For 14 point defects in crystals that contain sulfur, the maximum shift of a host atom and defect formation energy were calculated with PBE+D3(BJ) using GPAW. The results are collected in the following table.

\begin{tabular}{lrrrr}
\hline
crystal & crystal structure & defect & max. shift of a host atom (Å) & defect formation energy (eV) \\
\hline
Hf2TeS3 & P3m1 & O interstitial, cell of 25 atoms & 0.488 & -1.4 \\
WMoTe2S2 & P3m1 & Mo-on-W antisite, cell of 24 atoms & 0.012 & -0.4 \\
NbSeS & P-6m2 & S-on-Se antisite, cell of 24 atoms & 0.035 & -0.5 \\
Ga2SeS & R3m & S vacancy, cell of 51 atoms & 0.294 & 3.2 \\
HfTeS2 & P2\_1/m & Hf vacancy, cell of 31 atoms & 0.431 & 6.3 \\
Ga4SeS3 & P3m1 & Se-on-S antisite (site 1 of 3), cell of 32 atoms & 0.032 & 0.3 \\
Hf3Se2S4 & P-3m1 & Se-on-S antisite (site 1 of 2), cell of 36 atoms & 0.037 & 0.5 \\
TaMoS4 & P-6m2 & H interstitial, cell of 25 atoms & 0.165 & 0.0 \\
Mo4Se3S5 & Pm & H interstitial, cell of 25 atoms & 0.062 & 1.2 \\
ZrTiS4 & P-3m1 & Zr interstitial, +1\% biaxial strain in the (0001) plane, cell of 25 atoms & 0.169 & -3.1 \\
WMoSe2S2 & P3m1 & S vacancy (site 1 of 4), cell of 35 atoms & 0.082 & 3.5 \\
Ga4TeSe2S & P3m1 & Se-on-Te antisite, cell of 32 atoms & 0.045 & -0.7 \\
W2SeS3 & P3m1 & Se-on-W antisite (next to 3 S and 3 Se), cell of 24 atoms & 0.159 & 5.7 \\
HfS2 & CdI2 type & H interstitial, cell of 28 atoms & 0.119 & 0.8 \\
\hline
\end{tabular}

The maximum shift of a host atom ranges from 0.012 Å for the Mo-on-W antisite in WMoTe2S2 to 0.488 Å for the O interstitial in Hf2TeS3. The maximum shift of a host atom and the defect formation energy do not appear to be related in any systematic way here. Among the crystals in the table, 4 contain hafnium. Their mean maximum shift of a host atom is 0.269 Å, while that of the rest is 0.105 Å. All defects are treated as neutral, and their energies refer to atoms exchanged with the pure elements.